The calculations cover 7 crystals that contain bromine. They were run with revTPSS in VASP. The table collects the resulting mean nearest-neighbour distance, band gap and effective hole mass.

| crystal | structure | mean nearest-neighbour distance (Å) | band gap (eV) | hole mass (mₑ) |
|---|---|---|---|---|
| RbBr | rock salt | 3.503 | 4.682 | 1.621 |
| RbPbI2Br | Pmmm | 3.305 | 2.340 | 0.447 |
| Tl3SbBr6 | Fm-3m | 3.087 | 1.012 | 0.102 |
| NaBr | rock salt | 2.996 | 4.473 | 1.038 |
| Ca2PBr | P-6m2 | 2.883 | 1.500 | 0.936 |
| CsAuBr3 | I4/mmm | 2.767 | 0.592 | 0.184 |
| CuBr | zinc blende | 2.455 | 0.559 | 0.503 |

The effective hole mass is largest for RbBr (1.621 mₑ). It is smallest for Tl3SbBr6 (0.102 mₑ). The effective hole mass and the band gap tend to go together. A larger effective hole mass mostly comes with a larger band gap. One exception is CuBr against Tl3SbBr6. CuBr has the larger effective hole mass (0.503 mₑ against 0.102 mₑ). Yet its band gap is smaller: 0.559 eV against 1.012 eV.